For each of 12 crystals that contain tantalum, the table gives volume per atom, bulk modulus, shear modulus and formation energy. Values are results of PET-MAD-S 1.6 calculations carried out with UPET.

```
crystal,structure,volume per atom (Å³),bulk modulus (GPa),shear modulus (GPa),formation energy (eV/atom)
TaNbSe8,P422,23.01,43.8,35.82,-0.5875
Ta2AsP,Imm2,16.51,171.4,105.09,-0.8189
ZrTa3C2,C2/m,14.44,207.1,106.29,-0.6877
TaNbW2Si6Ge2,Pc,14.29,168.4,147.11,-0.2686
Ta6AlSiB4,C2/m,13.76,187.8,122.93,-0.5518
TaNb2Si3C6,P3m1,12.26,206.8,114.28,-0.1258
TiTa3C3,R3m,12.01,237.7,136.23,-0.7951
HfTa2C3,Cmcm,11.49,244.8,148.89,-0.8710
Ta3W3C5,Cm,11.30,312.7,149.52,-0.3172
Ta2Nb2WC5,R-3m,11.04,254.8,136.02,-0.5302
TaW2Mo2C5,P-6m2,10.69,292.1,199.63,-0.2469
TaAlC2,R-3m,10.43,252.3,171.01,-0.2707
```

TaW2Mo2C5 has the highest shear modulus in this set (199.63 GPa). The lowest value is that of TaNbSe8 (35.82 GPa). A higher shear modulus mostly goes with a smaller volume per atom in this set.

The tendency does not hold for TaNbW2Si6Ge2 compared with TaNb2Si3C6. With a higher shear modulus (147.11 GPa, against 114.28 GPa for TaNb2Si3C6), TaNbW2Si6Ge2 has a larger volume per atom, 14.29 Å³ against 12.26 Å³. Another case: with shear modulus values of 148.89 GPa for HfTa2C3 and 136.02 GPa for Ta2Nb2WC5, HfTa2C3 has the higher shear modulus, while its volume per atom of 11.49 Å³ is larger than the value of 11.04 Å³ found for Ta2Nb2WC5.